Listed below are the volume per atom, maximum zone-centre phonon frequency without LO shift and density of 13 crystals of two elements, as calculated with SevenNet-l3i5 in SevenNet 0.13.0. Keep in mind that the mean atomic mass comes from the chemical formula, not from the calculations.

| crystal | structure | volume per atom (Å³) | max. phonon at Γ, no LO shift (cm⁻¹) | mean atomic mass (u) | density (g/cm³) |
|---|---|---|---|---|---|
| Si3C | Pm | 15.3 | 977 | 24 | 2.62 |
| Al6Co | I4/mmm | 15.2 | 348 | 32 | 3.45 |
| Al2O3 | R3m | 9.3 | 814 | 20 | 3.64 |
| ZnO | wurtzite | 12.4 | 512 | 41 | 5.44 |
| CdS | rock salt | 20.9 | 111 | 72 | 5.75 |
| In4Ag | I4/mmm | 25.3 | 96 | 113 | 7.45 |
| Nb3N2 | R-3m | 12.7 | 570 | 61 | 8.02 |
| FeCo6 | Cmcm | 11.5 | 374 | 58 | 8.48 |
| CoCu | R-3m | 11.5 | 295 | 61 | 8.87 |
| Ni3Pd | P2_1/m | 12.1 | 257 | 71 | 9.68 |
| TaAl | P-3m1 | 17.4 | 394 | 104 | 9.94 |
| TiAu | CsCl type | 17.6 | 123 | 122 | 11.54 |
| ZnPt3 | Cu3Au type | 15.2 | 167 | 163 | 17.72 |

The highest maximum zone-centre phonon frequency without LO shift in the table belongs to Si3C, with 977 cm⁻¹, and the lowest to In4Ag, with 96 cm⁻¹. Crystals with a higher maximum zone-centre phonon frequency without LO shift mostly have a lower mean atomic mass. An exception: Nb3N2 has a maximum zone-centre phonon frequency without LO shift of 570 cm⁻¹ and Al6Co one of 348 cm⁻¹, so the maximum zone-centre phonon frequency without LO shift of Nb3N2 is higher. Even so, the mean atomic mass of Nb3N2 (61 u) is higher than that of Al6Co (32 u). Compare TaAl with CoCu as well: with 394 cm⁻¹ against 295 cm⁻¹, TaAl has the higher maximum zone-centre phonon frequency without LO shift, but with 104 u against 61 u, its mean atomic mass is higher.